Crystals that contain sulfur: Young's modulus, Debye temperature and volume per atom

Stillinger-Weber calculations in LAMMPS give the Young's modulus, Debye temperature and volume per atom of the 11 crystals that contain sulfur listed here.

\begin{tabular}{lrrrr}
\hline
crystal & structure & Young's modulus (GPa) & elastic Debye temperature (K) & volume per atom (Å³) \\
\hline
Cd6SeS5 & P-4m2 & 97.26 & 316.1 & 25.295 \\
Zn3TeS2 & Cmc2\_1 & 92.42 & 320.4 & 22.739 \\
Zn6Te2Se3S & C2 & 86.52 & 289.0 & 24.218 \\
Cd8TeSe4S3 & P3m1 & 81.57 & 268.0 & 27.297 \\
Cd2HgSeS2 & I-4m2 & 81.41 & 256.7 & 25.849 \\
Zn4Te3S & Pmm2 & 74.19 & 256.3 & 26.130 \\
Cd2Hg3Se2S3 & R3m & 70.60 & 224.4 & 26.164 \\
Cd8Te3Se4S & R3m & 66.89 & 229.6 & 29.553 \\
Cd4Te3S & Pmm2 & 58.86 & 210.6 & 31.455 \\
Hg5TeSe2S2 & C222 & 51.89 & 170.8 & 27.893 \\
Hg4TeSe2S & P-42m & 49.42 & 164.6 & 28.646 \\
\hline
\end{tabular}

Crystals with a higher Young's modulus mostly have a higher Debye temperature as well. One exception is Cd6SeS5. Its Young's modulus is higher than that of Zn3TeS2, 97.26 GPa against 92.42 GPa, but its Debye temperature is lower, 316.1 K against 320.4 K.